Data set of effective electron mass and minimum direct gap for crystals of two elements

This data set lists the effective electron mass and minimum direct gap of 14 crystals of two elements, all calculated with r2SCAN in GPAW. The crystal structures had been relaxed with PBEsol before these calculations were made.

| crystal | electron mass (mₑ) | minimum direct gap (eV) |
|---|---|---|
| CaF2 (Pnnm) | 0.602 | 7.62 |
| SiO2 (P3_121) | 0.497 | 6.84 |
| SiO2 (Cc) | 0.557 | 6.29 |
| SiO2 (C222_1) | 0.555 | 6.29 |
| NaN3 (R-3m) | 1.503 | 4.87 |
| CdF2 (fluorite) | 0.393 | 4.22 |
| MgO (wurtzite) | 0.365 | 4.19 |
| MgS (P6_3mc) | 0.279 | 4.18 |
| SnF2 (P2_12_12_1) | 0.648 | 4.14 |
| ZnS (P6_3mc) | 0.201 | 2.83 |
| CdS (wurtzite) | 0.159 | 1.65 |
| CdTe (wurtzite) | 0.098 | 1.30 |
| MgTe3 (P-42_1m) | 0.195 | 0.98 |
| Si5Ge3 (Amm2) | 0.348 | 0.81 |

The effective electron mass ranges from 0.098 mₑ for CdTe to 1.503 mₑ for NaN3. In most cases, a crystal whose effective electron mass is larger also has a minimum direct gap that is larger, although there are exceptions. Compare SnF2 with SiO2 (P3_121). Although SnF2 has the larger effective electron mass (0.648 mₑ, against 0.497 mₑ for SiO2 (P3_121)), its minimum direct gap of 4.14 eV is smaller than the 6.84 eV of SiO2 (P3_121).